Crystals that contain vanadium: density of states near the Fermi level, shear modulus and transverse speed of sound

This table holds density of states near the Fermi level, shear modulus and transverse speed of sound of 13 crystals that contain vanadium. Each value is an r2SCAN result from the unnamed code.

| crystal | structure | DOS within 0.2 eV of the Fermi level (states/eV per atom) | shear modulus (GPa) | transverse speed of sound (km/s) |
|---|---|---|---|---|
| Ta2VN3 | R32 | 0.0 | 250 | 4.5 |
| TaVC | P3m1 | 0.3 | 126 | 3.4 |
| Ta3VC4 | Cmmm | 0.4 | 229 | 4.3 |
| HfVN2 | Pmmn | 0.4 | 157 | 3.9 |
| ZrTiVN3 | P3m1 | 0.5 | 168 | 5.1 |
| VWN2 | Imm2 | 0.5 | 247 | 4.6 |
| VO2 | fluorite | 0.6 | 98 | 4.3 |
| NbVCS | R3m | 0.6 | 89 | 3.8 |
| VMoC | I-4m2 | 0.7 | 118 | 4.0 |
| HfV3N4 | P4/mmm | 0.8 | 157 | 4.3 |
| ZrVMo2 | P2/m | 1.1 | 48 | 2.4 |
| V7Cu | I4/mmm | 1.1 | 47 | 2.6 |
| V3Si | Pm-3n | 1.4 | 42 | 2.7 |

- Crystals with a higher shear modulus mostly have a lower density of states near the Fermi level.
- The tendency does not always hold. For VWN2, the shear modulus is higher than for TaVC (247 GPa against 126 GPa), and still its density of states near the Fermi level is higher (0.5 states/eV per atom against 0.3 states/eV per atom).
- Of the crystals listed, 3 contain tantalum. For them the density of states near the Fermi level averages 0.2 states/eV per atom. The remaining crystals average 0.8 states/eV per atom.